Poisson's ratio, minimum optical phonon frequency, Young's modulus and volume per atom of crystals of three elements

All values in this table were calculated with PBE, using the unnamed code. It covers the Poisson's ratio, minimum optical phonon frequency, Young's modulus and volume per atom of 16 crystals of three elements.

```
crystal   structure  Poisson's ratio  min. optical phonon at Γ (cm⁻¹)  Young's modulus (GPa)  volume per atom (Å³)
Pd2BiAs       P-6m2           0.4361                            76.13                     39                 20.63
TiPtSi2      Pmc2_1           0.3821                            60.80                    104                 14.97
HfWO4           P-1           0.3062                           115.85                    264                 11.21
ZnCdP4         F222           0.2499                            60.16                     77                 20.87
CuAg3O2        R-3m           0.4807                            49.78                      9                 17.21
MoTeO6         P4mm           0.2353                          -106.98                    253                 14.03
CuInS2       Pmn2_1           0.3286                            53.76                     62                 22.00
TaW3Si8      I4/mmm           0.1890                           138.06                    388                 13.92
InAlSb2         R3m           0.2637                            39.95                     60                 33.17
Ga5As2P3        R3m           0.2266                            47.44                    115                 21.96
Mg4ZnO5        R-3m           0.2367                           102.58                    240                  9.73
InCuO2     P6_3/mmc           0.3628                            37.95                     99                 14.23
Ge3TeS2       P-3m1           0.1964                          -125.46                    105                 22.31
NiRuSi2        P2_1           0.3034                           132.11                    248                 12.31
CrCo2Si     Heusler           0.3140                           239.37                    252                 11.18
Fe3Co2Ni      P-3m1           0.4025                            85.46                    107                 11.54
```

The minimum optical phonon frequency ranged from -125.46 cm⁻¹ for Ge3TeS2 to 239.37 cm⁻¹ for CrCo2Si. A higher minimum optical phonon frequency mostly went together with a smaller volume per atom.

Against the tendency, ZnCdP4 shows a higher minimum optical phonon frequency than MoTeO6 (60.16 cm⁻¹ vs. -106.98 cm⁻¹), while its volume per atom is larger (20.87 Å³ vs. 14.03 Å³). The tendency also failed for CuInS2 compared with InCuO2. The minimum optical phonon frequency was higher for CuInS2, at 53.76 cm⁻¹ against 37.95 cm⁻¹ for InCuO2, and yet the volume per atom of CuInS2, at 22.00 Å³, was larger than the 14.23 Å³ of InCuO2. A mean minimum optical phonon frequency of 142.59 cm⁻¹ was found for the 4 crystals that contain silicon, compared with 36.38 cm⁻¹ for the remainder. Where the table listed a negative phonon frequency, this stood for an imaginary frequency. The structure in question was therefore not stable as given.